This page collects calculated change in volume per atom, distance to the site's neighbours and substitution energy for 12 phosphorus-doped crystals that contain sulfur. The calculations used r2SCAN in VASP.

```
crystal      crystal structure                     defect  change in volume (%)  mean distance to neighbours (Å)  substitution energy (eV)
BaNa2S2                  P-3m1  P-doped, cell of 30 atoms                   1.0                             3.05                     3.621
MgCdS2                  P4/mmm  P-doped, cell of 32 atoms                   0.2                             2.65                     2.921
Zn6SeS5                   P3m1  P-doped, cell of 48 atoms                   0.0                             2.32                     2.555
HfTiS4                      Pc  P-doped, cell of 24 atoms                   0.3                             2.53                     2.057
Zn2HgS3                   P3m1  P-doped, cell of 36 atoms                  -0.1                             2.40                     1.586
Cd3Hg3Se4S2               P3m1  P-doped, cell of 36 atoms                  -0.9                             2.48                     1.532
PaSO              half-Heusler  P-doped, cell of 24 atoms                   0.5                             2.63                     1.399
HgS                zinc blende  P-doped, cell of 32 atoms                  -0.4                             2.45                     1.329
Cd3Hg3Te4S2                 Pm  P-doped, cell of 24 atoms                  -3.2                             2.50                     1.292
Hg4Se3S                   P3m1  P-doped, cell of 32 atoms                  -0.5                             2.46                     1.227
Sn2Pb2SeS3                 R3m  P-doped, cell of 32 atoms                  -1.8                             2.84                     1.216
Hg2TeS                     R3m  P-doped, cell of 28 atoms                  -0.8                             2.48                     0.822
```

Of all entries, P-doped BaNa2S2 has the highest substitution energy, 3.621 eV. P-doped Hg2TeS has the lowest one, 0.822 eV. Crystals with a higher substitution energy mostly have a larger change in volume per atom as well.

P-doped Zn6SeS5 and P-doped PaSO go against this tendency. P-doped Zn6SeS5 has the higher substitution energy (2.555 eV against 1.399 eV), but its change in volume per atom is smaller (0.0 % against 0.5 %). Averaged over the 6 crystals that contain mercury, the substitution energy is 1.298 eV. For the rest it is 2.295 eV. These are neutral defects. Atoms removed or added are exchanged with the pure elements.